Calculated values of effective electron mass, effective hole mass and minimum direct gap across crystals of three elements

We report the effective electron mass, effective hole mass and minimum direct gap of 16 crystals of three elements. Every value results from a calculation with mBJ in VASP. The crystal structures come from a prior relaxation with PBEsol.

```json
[
  {"crystal": "Al3Ga4As7", "structure": "C2", "electron mass (mₑ)": 0.12, "hole mass (mₑ)": 0.238, "minimum direct gap (eV)": 2.0},
  {"crystal": "LiInTe2", "structure": "R3m", "electron mass (mₑ)": 0.15, "hole mass (mₑ)": 0.550, "minimum direct gap (eV)": 0.7},
  {"crystal": "Zn3Cd2S5", "structure": "R3m", "electron mass (mₑ)": 0.27, "hole mass (mₑ)": 0.726, "minimum direct gap (eV)": 3.0},
  {"crystal": "LuTlTe2", "structure": "I4/mcm", "electron mass (mₑ)": 0.31, "hole mass (mₑ)": 0.418, "minimum direct gap (eV)": 1.5},
  {"crystal": "Al3AsP2", "structure": "P3m1", "electron mass (mₑ)": 0.37, "hole mass (mₑ)": 0.383, "minimum direct gap (eV)": 3.1},
  {"crystal": "Mg6ZnS7", "structure": "R-3m", "electron mass (mₑ)": 0.49, "hole mass (mₑ)": 1.020, "minimum direct gap (eV)": 3.6},
  {"crystal": "ZrSiC2", "structure": "R3m", "electron mass (mₑ)": 0.53, "hole mass (mₑ)": 0.737, "minimum direct gap (eV)": 1.5},
  {"crystal": "PbPS3", "structure": "P2_1/c", "electron mass (mₑ)": 0.67, "hole mass (mₑ)": 1.015, "minimum direct gap (eV)": 3.1},
  {"crystal": "ScGaO3", "structure": "R3c", "electron mass (mₑ)": 0.68, "hole mass (mₑ)": 2.371, "minimum direct gap (eV)": 6.0},
  {"crystal": "BPO4", "structure": "I-4", "electron mass (mₑ)": 0.68, "hole mass (mₑ)": 4.978, "minimum direct gap (eV)": 10.3},
  {"crystal": "ScInN2", "structure": "R-3m", "electron mass (mₑ)": 0.87, "hole mass (mₑ)": 0.485, "minimum direct gap (eV)": 3.7},
  {"crystal": "ScNbO4", "structure": "Cmmm", "electron mass (mₑ)": 0.95, "hole mass (mₑ)": 2.377, "minimum direct gap (eV)": 3.1},
  {"crystal": "Na3Ca2Cl7", "structure": "I4/mmm", "electron mass (mₑ)": 1.02, "hole mass (mₑ)": 6.872, "minimum direct gap (eV)": 6.5},
  {"crystal": "LuScO3", "structure": "P-3m1", "electron mass (mₑ)": 1.33, "hole mass (mₑ)": 1.270, "minimum direct gap (eV)": 5.2},
  {"crystal": "Hf2CO6", "structure": "C2", "electron mass (mₑ)": 1.83, "hole mass (mₑ)": 2.916, "minimum direct gap (eV)": 6.1},
  {"crystal": "MgSe2O5", "structure": "C2/c", "electron mass (mₑ)": 2.06, "hole mass (mₑ)": 2.056, "minimum direct gap (eV)": 4.5}
]
```

The minimum direct gap and the effective hole mass follow a common trend: where the minimum direct gap is larger, the effective hole mass is usually larger too. Compared with ZrSiC2, Al3AsP2 has a larger minimum direct gap (3.1 eV against 1.5 eV), yet a smaller effective hole mass (0.383 mₑ against 0.737 mₑ), contrary to the trend. For the 6 entries that contain oxygen, the average minimum direct gap comes to 5.9 eV, while the remaining entries average 2.9 eV. The minimum direct gap ranges from 0.7 eV for LiInTe2 to 10.3 eV for BPO4.